### Computed degree of spin polarisation near the Fermi level and net spin moment per atom, crystals of two elements

Entries: 6 crystals of two elements. Columns: degree of spin polarisation near the Fermi level and net spin moment per atom, as calculated with LDA in PySCF. Structures were relaxed beforehand with PBEsol. Only the mean atomic mass is not computed here. It is derived from the formula.

| crystal | degree of spin polarisation (%) | mean atomic mass (u) | net moment per atom (μB) |
|---|---|---|---|
| FeO (NiAs type) | 45 | 36 | 2.0 |
| FeCo (CsCl type) | 62 | 57 | 2.3 |
| PrO2 (fluorite) | 100 | 58 | 0.3 |
| GdAl2 (cubic Laves) | 12 | 70 | 2.5 |
| HoAs (rock salt) | 98 | 120 | 2.0 |
| HoBi (rock salt) | 98 | 187 | 2.0 |

In most cases a higher degree of spin polarisation near the Fermi level comes with a smaller net spin moment per atom. FeCo and FeO run against this: FeCo has the higher degree of spin polarisation near the Fermi level (62 % against 45 %), yet its net spin moment per atom is larger, 2.3 μB against 2.0 μB. PrO2 has the highest degree of spin polarisation near the Fermi level (100 %), GdAl2 the lowest (12 %).